The following table contains calculated maximum atomic spin moments for 12 crystals that contain potassium. The calculations used r2SCAN as implemented in VASP. The crystal structures were relaxed beforehand with PBEsol, a different method from the one used for these values. The mean atomic mass is not a result of the calculations. It follows from the chemical formula.

| crystal | mean atomic mass (u) | max. spin moment of an atom (μB) |
|---|---|---|
| K4VBiCl12 (R-3m) | 46.8 | 0.758 |
| RbKRhF6 (F-43m) | 37.9 | 0.704 |
| Rb2KFeF6 (Fm-3m) | 38.0 | 4.266 |
| KLaZrRuO6 (F-43m) | 46.6 | 1.452 |
| KEuAg2As2 (P-3m1) | 92.8 | 6.320 |
| K2NiO2 (I4/mmm) | 33.8 | 1.291 |
| RbKMnF4 (I4mm) | 36.5 | 4.611 |
| K2ReCl6 (Fm-3m) | 53.0 | 2.469 |
| KCrH3 (cubic perovskite) | 18.8 | 3.812 |
| KNaMnF4 (I4mm) | 27.6 | 4.607 |
| KTiSeO (Pmm2) | 45.5 | 0.886 |
| K3MoF6 (Fm-3m) | 32.7 | 2.565 |

No clear relation between the mean atomic mass and the maximum atomic spin moment is apparent in the table. The maximum atomic spin moment ranges from 0.704 μB for RbKRhF6 to 6.320 μB for KEuAg2As2.